# Table of elastic constant C11, Poisson's ratio and Young's modulus for crystals that contain titanium

For each of 11 crystals that contain titanium, the table records the elastic constant C11, Poisson's ratio and Young's modulus as calculated with PBE in GPAW.

| crystal | C11 (GPa) | Poisson's ratio | Young's modulus (GPa) |
|---|---|---|---|
| TiSiO4 (F-43m) | 133.83 | 0.394 | 71.1 |
| TiAu (CsCl type) | 154.60 | 0.379 | 99.4 |
| Ti3TlN (Pm-3m) | 188.85 | 0.387 | 104.8 |
| CaMgTi2P4 (P4/mmm) | 194.93 | 0.265 | 127.7 |
| TiFeP (half-Heusler) | 232.00 | 0.307 | 178.7 |
| TiGe (rock salt) | 245.82 | 0.390 | 72.5 |
| TiSi (rock salt) | 261.66 | 0.411 | 62.6 |
| TiNiSi (half-Heusler) | 267.19 | 0.254 | 235.1 |
| TiNbRu2 (Heusler) | 292.56 | 0.366 | 180.9 |
| TiTaC2 (P4/mmm) | 570.57 | 0.201 | 523.9 |
| TiO2 (fluorite) | 595.10 | 0.350 | 225.5 |

- At one end of the range stands TiSi, with a Poisson's ratio of 0.411. At the other stands TiTaC2, with 0.201.
- A higher Poisson's ratio generally goes with a lower Young's modulus in this table, with some exceptions.
- One exception is TiNbRu2: its Poisson's ratio of 0.366 is higher than the 0.265 of CaMgTi2P4, but its Young's modulus, 180.9 GPa, is higher than that of CaMgTi2P4, 127.7 GPa.